Computed values of density and volume per atom for crystals of space group Pm-3m

The table lists the density and volume per atom of 8 crystals of space group Pm-3m, as calculated with PBE in the unnamed plane-wave code. The mean atomic mass is not a result of the calculations but follows directly from the formula.

| crystal | density (g/cm³) | mean atomic mass (u) | volume per atom (Å³) |
|---|---|---|---|
| ScSn3Se | 4.63 | 96.0 | 34.44 |
| ScIn3Rh | 6.30 | 98.5 | 25.93 |
| Ga3InN | 6.33 | 67.6 | 17.74 |
| HfH3F | 6.42 | 40.1 | 10.38 |
| Hg2Se3 | 7.13 | 127.6 | 29.73 |
| Zn3PbO | 8.08 | 83.9 | 17.24 |
| Cu3AuH3 | 10.07 | 55.8 | 9.20 |
| Ti3Au4 | 10.32 | 133.1 | 21.41 |

Crystals with a higher mean atomic mass tend to have a larger volume per atom as well. Against this trend, the volume per atom of Ti3Au4 (21.41 Å³) is smaller than that of ScSn3Se (34.44 Å³), even though the mean atomic mass of Ti3Au4 (133.1 u) is higher than that of ScSn3Se (96.0 u). The largest volume per atom in the table is found for ScSn3Se (34.44 Å³), the smallest for Cu3AuH3 (9.20 Å³).